Calculated maximum atomic spin moments for crystals that contain oxygen

17 crystals that contain oxygen with their maximum atomic spin moments, calculated with r2SCAN in the unnamed plane-wave code. Before these calculations, all structures were relaxed with PBEsol. The mean atomic mass is not a calculated result. It follows from the formula.

```
crystal,structure,max. spin moment of an atom (μB),mean atomic mass (u)
CoHg3O4,Pm,2.3,90.6
Sr2RuPbO6,I4/m,1.5,58.0
Sr3ZrIrO7,I4mm,0.5,54.9
Pr2TiNiO6,Fm-3m,2.0,48.4
Ce2AlFeO6,Fm-3m,0.8,45.9
Sr2CoTeO6,I4/m,2.5,45.8
La2AlFeO6,Fm-3m,3.8,45.7
SrNiO2,Cmcm,0.0,44.6
Al2FeBiO6,R3,3.9,41.5
LuScFe4O8,C2/m,3.6,40.8
Zn2CuO3,Imm2,0.6,40.4
ZnCdNi4O8,I-4,0.9,38.6
ZrVO4,Pmc2_1,0.8,34.4
LaTiAl2O6,P4/nbm,0.8,33.7
Mn2O3,R-3c,3.2,31.6
AlFeO3,R32,3.9,26.2
LiVP3HO10,C2,1.5,19.5
```

Mean atomic mass and maximum atomic spin moment show no clear relation in this table. For LuScFe4O8 and Zn2CuO3, mean atomic mass is nearly equal at 40.8 u and 40.4 u, yet maximum atomic spin moment is 3.6 μB and 0.6 μB.